## Nitrogen-doped crystals: change in volume per atom, maximum gap near the Fermi level and distance to the site's neighbours

For 8 nitrogen-doped crystals the calculated change in volume per atom, maximum gap near the Fermi level and distance to the site's neighbours are given below. The calculations used PBE and were run in the unnamed plane-wave code.

| crystal | crystal structure | defect | change in volume (%) | max. gap near the Fermi level (eV) | mean distance to neighbours (Å) |
|---|---|---|---|---|---|
| TiSiC2 | R3m | N-doped, cell of 48 atoms | −0.3 | 0.4 | 1.9851 |
| GaAlP2 | R3m | N-doped, cell of 28 atoms | −4.5 | 0.7 | 1.9744 |
| AlGa2In3P6 | Cm | N-doped, cell of 36 atoms | −2.8 | 0.7 | 2.1975 |
| SnSiO4 | C222_1 | N-doped, cell of 24 atoms | 0.9 | 1.3 | 1.7499 |
| SiC | P6_3mc | N-doped, cell of 32 atoms | −0.5 | 1.4 | 1.9305 |
| LaYGeO5 | Pc | N-doped, cell of 32 atoms | 1.2 | 2.0 | 1.8086 |
| Mg2ZnO3 | P-3m1 | N-doped, cell of 24 atoms | 0.6 | 2.2 | 2.1403 |
| SiO2 | I-42d | N-doped, cell of 24 atoms | 1.3 | 3.9 | 1.7090 |

N-doped SiO2 has the largest maximum gap near the Fermi level here, at 3.9 eV, and N-doped TiSiC2 the smallest, at 0.4 eV. On the whole, the change in volume per atom rises with the maximum gap near the Fermi level: where the maximum gap near the Fermi level is larger, the change in volume per atom is mostly larger too. The tendency does not hold for N-doped GaAlP2 and N-doped TiSiC2. Although N-doped GaAlP2 has the larger maximum gap near the Fermi level, 0.7 eV compared with 0.4 eV, its change in volume per atom of −4.5 % is smaller than the −0.3 % of N-doped TiSiC2. For the 4 entries that contain oxygen, the mean maximum gap near the Fermi level is 2.4 eV. The remaining entries give 0.8 eV.